Computed effective electron mass and band gap of selected crystals that contain selenium

This table collects calculated effective electron mass and band gap for 10 crystals that contain selenium. The calculations were carried out in SIESTA 5.4.2 with PW91. The geometries come from an earlier relaxation with PBE. The mean atomic mass was not calculated but simply worked out from each formula. Calculations of this kind do not show whether all of these crystals can actually be made, and some of them exist only on paper.

| crystal | structure | electron mass (mₑ) | band gap (eV) | mean atomic mass (u) |
|---|---|---|---|---|
| Ge2SnTe2Se | Cm | 0.16 | 0.324 | 99.69 |
| MgZn2SeS2 | P3m1 | 0.17 | 1.823 | 49.69 |
| BaCdSeO | Pm | 0.26 | 0.451 | 86.18 |
| Ba4ZnCd3Se4O4 | Pm | 0.28 | 0.648 | 83.24 |
| Ba2ZnCdSe2O2 | Pm | 0.28 | 0.546 | 80.30 |
| Ba4Zn3CdSe4O4 | Pm | 0.32 | 0.647 | 77.36 |
| RbLuTeSe | Pmm2 | 0.39 | 1.676 | 116.75 |
| KLuTeSe | Pmm2 | 0.41 | 1.837 | 105.16 |
| Pb2SeS | R3m | 0.61 | 0.832 | 131.36 |
| SrLi4Se2Br2 | P4/mmm | 0.62 | 2.725 | 48.13 |

The effective electron mass is largest for SrLi4Se2Br2, at 0.62 mₑ, and smallest for Ge2SnTe2Se, at 0.16 mₑ. In most cases a larger effective electron mass goes with a larger band gap.

Ba4Zn3CdSe4O4 goes against this. Its effective electron mass is larger than that of MgZn2SeS2 (0.32 mₑ against 0.17 mₑ), yet its band gap is smaller (0.647 eV against 1.823 eV). With nearly equal effective electron mass, 0.61 mₑ for Pb2SeS and 0.62 mₑ for SrLi4Se2Br2, the two crystals still have a clearly different band gap, 0.832 eV and 2.725 eV.